Results for crystals of space group P4/m: mean nearest-neighbour distance and density of states near the Fermi level

The table below lists the mean nearest-neighbour distance and density of states near the Fermi level of 8 crystals of space group P4/m, which I calculated with PBEsol in Quantum ESPRESSO. The mean atomic mass is taken from the formula, so it is not a calculated result like the rest of the table.

\begin{tabular}{lrrr}
\hline
crystal & mean nearest-neighbour distance (Å) & mean atomic mass (u) & DOS within 0.2 eV of the Fermi level (states/eV per atom) \\
\hline
Ta2In3 & 2.87 & 141.3 & 0.57 \\
Ta2Al3 & 2.69 & 88.6 & 0.45 \\
Ta2Ga3 & 2.63 & 114.2 & 0.48 \\
HfTi5Ge4 & 2.59 & 70.8 & 0.81 \\
Al5PtRh4 & 2.59 & 74.2 & 0.27 \\
Al5NiRh4 & 2.54 & 60.5 & 0.41 \\
Al5CoRh4 & 2.52 & 60.5 & 0.30 \\
Li2NbBiO6 & 2.07 & 41.2 & 0.05 \\
\hline
\end{tabular}

If I compare two crystals from the table, the one with the larger mean nearest-neighbour distance more often than not has the higher mean atomic mass. I would point to Ta2Al3 and Ta2Ga3 as a case that goes against this. Although Ta2Al3 has the larger mean nearest-neighbour distance (2.69 Å, compared with 2.63 Å), its mean atomic mass (88.6 u) is lower than that of Ta2Ga3 (114.2 u). Consider Ta2Al3 2.69 Å, Ta2Ga3 2.63 Å, Ta2In3 2.87 Å. Each step replaces an element by the next one down the same group, but the mean nearest-neighbour distance does not follow a single direction.